### Lattice parameter a and lattice parameter b of crystals of space group Pm that contain chlorine from calculation

The lattice parameter a and lattice parameter b in this table belong to 6 crystals of space group Pm that contain chlorine and result from calculations with r2SCAN+D3(BJ) in VASP.

| crystal | a (Å) | b (Å) |
|---|---|---|
| ZrTiP2Cl2 | 5.97 | 3.57 |
| Bi4SeS3Cl4 | 7.73 | 4.00 |
| Bi4Se3SCl4 | 7.21 | 4.01 |
| Bi4S4ICl3 | 8.19 | 4.04 |
| Bi4S4I3Cl | 8.51 | 4.13 |
| Be4IBr6Cl | 5.59 | 5.54 |

The lattice parameter b goes up and down with no clear dependence on the lattice parameter a.